### Change in volume per atom, distance to the site's neighbours and substitution energy across platinum-doped crystals that contain silver

Below, 7 platinum-doped crystals that contain silver are compared by their change in volume per atom, distance to the site's neighbours and substitution energy. Every entry is a calculated result, obtained with PET-OMat-S in UPET 0.3.1.

```
crystal      crystal structure                                                               defect  change in volume (%)  mean distance to neighbours (Å)  substitution energy (eV)
Al2NiAgRu                 I4mm                                           Pt-doped, cell of 25 atoms                 -0.65                             2.85                      -1.1
AlAgTe2                     Pm                                           Pt-doped, cell of 32 atoms                 -1.12                             2.64                      -1.2
InAg3                     Cmmm  Pt-doped, +0.5% biaxial strain in the (110) plane, cell of 32 atoms                 -0.74                             2.95                      -0.5
Cu3Ag3Au2                 P4mm                                           Pt-doped, cell of 32 atoms                 -0.56                             2.75                      -0.2
In3Ag5                   P-3m1                                           Pt-doped, cell of 32 atoms                 -0.64                             2.97                       0.1
MgAg                    P4/mmm  Pt-doped, +1.5% biaxial strain in the (001) plane, cell of 32 atoms                 -0.75                             3.04                      -1.2
Cu8Ag3AuSn4                 Cm                                           Pt-doped, cell of 32 atoms                 -0.81                             2.81                      -0.9
```

With changes in volume per atom of -0.74 % and -0.75 %, Pt-doped InAg3 and Pt-doped MgAg are close in change in volume per atom. In substitution energy they are far apart, at -0.5 eV and -1.2 eV. The table shows a tendency for the substitution energy to grow as the change in volume per atom grows. Pt-doped Al2NiAgRu and Pt-doped InAg3 run against this tendency. Pt-doped Al2NiAgRu has the larger change in volume per atom (-0.65 % against -0.74 %), yet its substitution energy is lower (-1.1 eV against -0.5 eV).

The defects carry no charge. Their energies are for exchange of atoms with the pure elements.